## Young's modulus and density in a set of crystals that contain antimony

The Young's modulus and density shown below were not measured but calculated, with PET-OMat-S+D3(BJ) in UPET, for 8 crystals that contain antimony.

```
crystal,structure,Young's modulus (GPa),density (g/cm³)
Al2SbAs,P3m1,80.4,4.0
Al3Tl3Sb2AsP3,P31m,67.3,5.6
In4SbAs2P,Amm2,62.2,5.4
SbAsTe2S,R3m,54.7,6.0
SbSeS,C2/m,48.9,5.3
Bi4Sb2Te3Se4S2,P-1,46.3,7.1
BiSbTeSeS,Cm,40.7,6.6
BiSb5Te6Se3,Cm,39.6,6.6
```

The Young's modulus and the density generally move in opposite directions here: where the Young's modulus is higher, the density is usually lower. An exception can be found in Al3Tl3Sb2AsP3 and SbSeS. With 67.3 GPa, Al3Tl3Sb2AsP3 has a higher Young's modulus than SbSeS with 48.9 GPa, yet its density (5.6 g/cm³) is higher than the density of SbSeS (5.3 g/cm³). Among the crystals listed, 3 contain bismuth. Their density averages 6.8 g/cm³, compared with 5.3 g/cm³ for the others.